# Crystals that contain platinum: Fermi velocity and density of states near the Fermi level

The table lists Fermi velocity and density of states near the Fermi level for 10 crystals that contain platinum, calculated with rSCAN in VASP 6.6.1. The geometries were taken from an earlier relaxation with r2SCAN. Unlike the other columns, the mean atomic mass comes from the formula and was not calculated.

```
crystal             mean Fermi velocity (×10⁵ m/s)  mean atomic mass (u)  DOS within 0.2 eV of the Fermi level (states/eV per atom)
HfPt (Cmcm)                                   4.44                186.79                                                        0.4
AgPt3 (Cu3Au type)                            4.37                173.28                                                        0.9
ZrNbPt2 (Amm2)                                3.96                143.57                                                        0.5
ZrPt (Cmcm)                                   4.74                143.15                                                        0.4
CuAgPt2 (P4/mmm)                              4.79                140.39                                                        0.7
Pt2Si (I4/mmm)                               11.11                139.41                                                        0.2
AlCuPt2 (P4/mmm)                              6.76                120.17                                                        0.2
FeCoNiPt (P4mm)                               3.97                 92.14                                                        0.6
MnFeNiPt (P4mm)                               2.94                 91.14                                                        0.8
TiFeNiPt (P4mm)                               3.28                 89.37                                                        0.8
```

Of all entries, Pt2Si has the highest Fermi velocity (11.11 ×10⁵ m/s) and MnFeNiPt the lowest Fermi velocity (2.94 ×10⁵ m/s). The density of states near the Fermi level and the Fermi velocity tend to move in opposite directions: a higher density of states near the Fermi level usually comes with a lower Fermi velocity. An exception appears with AgPt3 (density of states near the Fermi level 0.9 states/eV per atom, Fermi velocity 4.37 ×10⁵ m/s) and ZrNbPt2 (density of states near the Fermi level 0.5 states/eV per atom, Fermi velocity 3.96 ×10⁵ m/s): the crystal with the higher density of states near the Fermi level, AgPt3, has the higher Fermi velocity. For the 3 crystals that contain iron, the mean Fermi velocity is 3.40 ×10⁵ m/s. For all other crystals it is 5.74 ×10⁵ m/s.